### Point defects in crystals that contain silicon: gap between filled and empty levels, outward shift of the neighbours and maximum shift of a host atom

The data set covers 8 point defects in crystals that contain silicon. For each crystal it gives gap between filled and empty levels, outward shift of the neighbours and maximum shift of a host atom, calculated with PBEsol using VASP 6.6.1.

| crystal | crystal structure | defect | gap between filled and empty levels (eV) | mean outward shift of neighbours (Å) | max. shift of a host atom (Å) |
|---|---|---|---|---|---|
| Si5GeN8 | Pm | Ge-on-Si antisite (site 3 of 5), cell of 28 atoms | 3.980 | 0.071 | 0.08 |
| Si3GeO8 | C2 | Ge-on-Si antisite (site 2 of 2), cell of 24 atoms | 4.540 | 0.115 | 0.15 |
| SiC | P6_3mc | C-on-Si antisite (site 3 of 3), cell of 48 atoms | 1.833 | -0.194 | 0.22 |
| Si3SnC4 | Cm | Sn-on-Si antisite (site 1 of 3), cell of 32 atoms | 1.917 | 0.173 | 0.22 |
| SiGe2Sn3N8 | Pm | Ge vacancy (site 2 of 2), cell of 27 atoms | 0.000 | 0.133 | 0.35 |
| Si3Ge3N8 | R-3m | N vacancy (next to 2 Ge and 2 Si), cell of 27 atoms | 0.000 | -0.021 | 0.18 |
| Si2Sn | Pm | Si vacancy (site 3 of 8), cell of 23 atoms | 0.000 | -0.288 | 0.45 |
| Si3H | – | Si vacancy (site 3 of 3), sheet, cell of 31 atoms | 0.000 | -0.420 | 1.16 |

A larger maximum shift of a host atom tends to go with a smaller gap between filled and empty levels. The C-on-Si antisite in SiC and the N vacancy in Si3Ge3N8 are one exception to this. The maximum shift of a host atom of the C-on-Si antisite in SiC is larger (0.22 Å against 0.18 Å). Its gap between filled and empty levels is larger (1.833 eV against 0.000 eV).